**Minimum direct gap, formation energy and density in crystals that contain tellurium**

This table gives calculated minimum direct gap, formation energy and density of 10 crystals that contain tellurium. The calculations were done with PBEsol in the unnamed plane-wave code.

```json
[
  {"crystal": "RbLuTe2", "structure": "I4/mcm", "minimum direct gap (eV)": 1.64, "formation energy (eV/atom)": -1.111, "density (g/cm³)": 5.79},
  {"crystal": "Ba3SrTe4", "structure": "Pm-3m", "minimum direct gap (eV)": 1.48, "formation energy (eV/atom)": -1.767, "density (g/cm³)": 5.17},
  {"crystal": "RbTlTe", "structure": "Pnma", "minimum direct gap (eV)": 1.40, "formation energy (eV/atom)": -0.615, "density (g/cm³)": 5.67},
  {"crystal": "MgCdTe2", "structure": "P3m1", "minimum direct gap (eV)": 1.29, "formation energy (eV/atom)": -0.601, "density (g/cm³)": 4.82},
  {"crystal": "Pb2TeSe", "structure": "R3m", "minimum direct gap (eV)": 1.07, "formation energy (eV/atom)": -0.228, "density (g/cm³)": 6.47},
  {"crystal": "Zn3CdTe4", "structure": "P6_3mc", "minimum direct gap (eV)": 1.05, "formation energy (eV/atom)": -0.386, "density (g/cm³)": 5.79},
  {"crystal": "Zn6TeSe5", "structure": "P3m1", "minimum direct gap (eV)": 0.43, "formation energy (eV/atom)": -0.604, "density (g/cm³)": 5.44},
  {"crystal": "Ge2SnTe2Se", "structure": "P1", "minimum direct gap (eV)": 0.33, "formation energy (eV/atom)": -0.190, "density (g/cm³)": 6.21},
  {"crystal": "Zn2HgTe3", "structure": "P6_3mc", "minimum direct gap (eV)": 0.26, "formation energy (eV/atom)": -0.287, "density (g/cm³)": 6.58},
  {"crystal": "ScGe2Sb3Te4Se4", "structure": "Cm", "minimum direct gap (eV)": 0.20, "formation energy (eV/atom)": -0.286, "density (g/cm³)": 5.87}
]
```

Most crystals with a higher formation energy have a smaller minimum direct gap, with some exceptions. Compare Pb2TeSe and Zn6TeSe5. With −0.228 eV/atom, the formation energy of Pb2TeSe is higher than the −0.604 eV/atom of Zn6TeSe5, yet its minimum direct gap, 1.07 eV, is larger than 0.43 eV. A further case is Ge2SnTe2Se against ScGe2Sb3Te4Se4. Although Ge2SnTe2Se has the higher formation energy (−0.190 eV/atom versus −0.286 eV/atom), its minimum direct gap is larger, at 0.33 eV compared with 0.20 eV for ScGe2Sb3Te4Se4. A mean minimum direct gap of 0.51 eV holds for the 4 crystals that contain selenium. The rest average 1.19 eV.